The table below gives outward shift of the neighbours and maximum shift of a host atom for 11 sulfur vacancies, all calculated with SevenNet-l3i5 using SevenNet.

```
crystal      crystal structure                                               defect  mean outward shift of neighbours (Å)  max. shift of a host atom (Å)
GaMo4S8                  F-43m            S vacancy (3-fold site), cell of 25 atoms                                 -0.12                          0.143
Pb5SeS4                   R-3m            S vacancy (site 2 of 2), cell of 29 atoms                                  0.08                          0.145
HfTiSO                    P3m1                          S vacancy, cell of 35 atoms                                 -0.11                          0.231
NbSeS                        –                   S vacancy, sheet, cell of 35 atoms                                  0.28                          0.479
ZnHgS2                     R3m  S vacancy (next to 3 Hg and 1 Zn), cell of 27 atoms                                 -0.36                          0.667
Zn2Cd3SeS4                 R3m            S vacancy (site 2 of 4), cell of 29 atoms                                  0.07                          0.733
Zn5CdS6                   P3m1            S vacancy (site 3 of 6), cell of 35 atoms                                 -0.07                          0.749
Li3PS4                   I-42m                          S vacancy, cell of 31 atoms                                 -0.31                          0.837
ZnS                     P6_3mc            S vacancy (site 2 of 2), cell of 31 atoms                                 -0.08                          1.006
Mg3Cd3Te2S4                 Pm  S vacancy (next to 3 Cd and 1 Mg), cell of 23 atoms                                 -0.16                          1.009
ZnHgSeS                    R3m                          S vacancy, cell of 27 atoms                                 -0.05                          1.863
```

In this set, outward shift of the neighbours and maximum shift of a host atom do not seem to be related in any clear way. The largest maximum shift of a host atom in the table belongs to the S vacancy in ZnHgSeS (1.863 Å), the smallest to the S vacancy in GaMo4S8 (0.143 Å). For the crystals that contain zinc, 5 in all, the maximum shift of a host atom averages 1.004 Å. For the remaining ones it averages 0.474 Å.